Crystals that contain oxygen: effective electron mass and minimum direct gap

This table contains calculated effective electron mass and minimum direct gap for 8 crystals that contain oxygen. Method: PBE. Program: FLEUR MaX-R8.1. The calculations used structures previously relaxed with rev-vdW-DF2. Unlike the other quantities, the mean atomic mass requires no calculation beyond the formula.

```
crystal,structure,electron mass (mₑ),minimum direct gap (eV),mean atomic mass (u)
CdSn3O4,C2/m,0.50,1.10,67
BaSnO2,P4mm,0.45,1.27,72
MgGeO2,P4/nmm,0.45,1.01,32
SrSnO2,P4mm,0.37,1.31,60
GePbO2,P4/nmm,0.33,1.67,78
GePbO2,P4mm,0.29,1.89,78
SnPbO2,P4mm,0.28,1.86,89
GeSnO2,P4mm,0.28,1.92,56
```

For the 3 entries that contain lead, the mean effective electron mass is 0.30 mₑ, compared with 0.41 mₑ for all other entries. A larger minimum direct gap mostly goes with a smaller effective electron mass in this set. An exception is CdSn3O4: its minimum direct gap is larger than that of MgGeO2 (1.10 eV against 1.01 eV), but its effective electron mass is larger (0.50 mₑ against 0.45 mₑ).